**Calculated bulk modulus, elastic constant C13 and elastic constant C44 of crystals of space group P4/mmm**

Listed here are 14 crystals of space group P4/mmm with their bulk modulus, elastic constant C13 and elastic constant C44. The values come from calculations with PBEsol, run in the unnamed code.

| crystal | bulk modulus (GPa) | C13 (GPa) | C44 (GPa) |
|---|---|---|---|
| SiGePb6O2 | 63 | 37.4 | 15 |
| NbAl6W | 143 | 70.6 | 107 |
| Ba2MnFeO6 | 159 | 109.6 | 124 |
| Sr2NbAlO6 | 177 | 99.3 | 110 |
| Sr2HfTaO6 | 184 | 83.9 | 59 |
| Fe6AuPt | 193 | 173.4 | 106 |
| Al2CoPt | 194 | 165.7 | 116 |
| KScNb2O6 | 195 | 92.7 | 9 |
| TiAlPt2 | 212 | 185.1 | 116 |
| NiPt2Sn | 217 | 169.3 | 82 |
| PdRuSi2 | 218 | 192.1 | 61 |
| Sc2AlN3 | 219 | 125.7 | 187 |
| Ta2CoRu | 226 | 205.2 | 59 |
| CoRuMo2 | 291 | 227.0 | 161 |

Of the crystals listed, CoRuMo2 has the highest bulk modulus, 291 GPa, and SiGePb6O2 the lowest, 63 GPa. Crystals with a higher elastic constant C13 tend to have a higher bulk modulus as well. Compared with Sc2AlN3, Fe6AuPt has a higher elastic constant C13, 173.4 GPa against 125.7 GPa. Even so, its bulk modulus of 193 GPa is lower than that of Sc2AlN3, 219 GPa. In the comparison of Ba2MnFeO6 with Sr2HfTaO6, too, the tendency does not hold. With 109.6 GPa, Ba2MnFeO6 has the higher elastic constant C13 of the two (Sr2HfTaO6: 83.9 GPa), yet its bulk modulus of 159 GPa is lower than the 184 GPa found for Sr2HfTaO6. Among the 3 crystals that contain ruthenium, the bulk modulus averages 245 GPa. The remaining crystals average 178 GPa.

Some of these crystals exist only on paper, and calculations like these do not tell whether all of them can be made.